Below are volume per atom, effective electron mass and formation energy for 8 crystals of space group I-4. All numbers come from PBEsol calculations run in VASP 6.6.1.

```
crystal	volume per atom (Å³)	electron mass (mₑ)	formation energy (eV/atom)
CaMgPb2P4	28.261	0.1	-0.1232
CuAgHgSiS4	20.172	0.1	-0.3924
LiGa2AgTe4	29.511	0.1	-0.4031
Be2GeSnP4	18.384	0.3	-0.2426
YScAg2H8	9.861	0.4	-0.2716
NaAuRe2O8	13.627	0.7	-1.3497
CsZnPS4	29.087	1.4	-0.6145
ScNbS4	26.640	1.6	-1.0400
```

Sorting by formation energy puts the crystals roughly, but not strictly, in order of falling effective electron mass. Compare Be2GeSnP4 with CuAgHgSiS4. The formation energy of Be2GeSnP4 is -0.2426 eV/atom, that of CuAgHgSiS4 -0.3924 eV/atom, and yet the effective electron mass of Be2GeSnP4 (0.3 mₑ) is larger than that of CuAgHgSiS4 (0.1 mₑ).